## Density of states near the Fermi level and work function for a set of films with (11-20) faces

Here are 10 films with (11-20) faces with their density of states near the Fermi level and work function, all calculated with PBE+rVV10L in VASP. Before these calculations, PBEsol serves to relax the crystal structures.

```
crystal,crystal structure,film,DOS within 0.2 eV of the Fermi level (states/eV per atom),work function (eV)
YB2(11-20),–,"12 Å, Y at the surface",0.375,3.034
Ti2C(11-20),R-3m,6.1 Å,1.240,3.240
Lu2Y5B14(11-20),–,"12 Å, Lu at the surface",0.362,3.412
Y5Sc2B14(11-20),–,"12 Å, Sc at the surface",0.359,3.649
NbN(11-20),WC type,8.8 Å,0.545,4.188
Y5Hf2B14(11-20),–,"12 Å, Hf at the surface",0.457,4.203
Ni2BiAs(11-20),P-6m2,7.6 Å,0.632,4.561
LiNiSeS(11-20),P3m1,5.2 Å,0.708,4.787
PtTeS(11-20),P3m1,9.6 Å,0.420,5.028
BeGeAs2(11-20),R3m,5.7 Å,0.274,5.339
```

I see no clear relation between the work function and the density of states near the Fermi level in this table. The crystals that contain yttrium (4 of them) have a mean work function of 3.575 eV, the others one of 4.524 eV. The work function is largest for BeGeAs2(11-20), at 5.339 eV, and smallest for YB2(11-20), at 3.034 eV.